# Volume per atom and shear modulus computed for crystals of three elements

For 13 crystals of three elements, the volume per atom and shear modulus were calculated with MACE-MPA-0 in MACE and are given in the table.

```
crystal,volume per atom (Å³),shear modulus (GPa)
Zr3Mn3Sn2 (P-6m2),19.5,17.19
AlGa4Sb5 (I-4),29.8,25.57
BaSrAl8 (C2/m),22.9,28.15
TiNb2Mo5 (Cm),16.3,80.14
TiTa3Co8 (P-4m2),12.7,74.98
Ta5Nb3N8 (Amm2),10.8,174.24
PdSeS (P2_13),19.0,22.36
Ta2ReW3 (Cmm2),16.6,114.20
Ti4CN3 (P-3m1),9.9,159.46
Ga5AsP4 (R3m),21.4,41.38
InCu2Sb (Pmma),19.4,23.21
Hf4CuAg (C2/m),19.7,60.37
FeNi2Ir (Pmm2),12.2,113.17
```

The volume per atom ranges from 9.9 Å³ for Ti4CN3 to 29.8 Å³ for AlGa4Sb5. A tendency is seen for the shear modulus to be lower in crystals whose volume per atom is larger. Ga5AsP4 does not follow this tendency. Compared with PdSeS, it has the larger volume per atom (21.4 Å³ against 19.0 Å³), but the higher shear modulus (41.38 GPa against 22.36 GPa).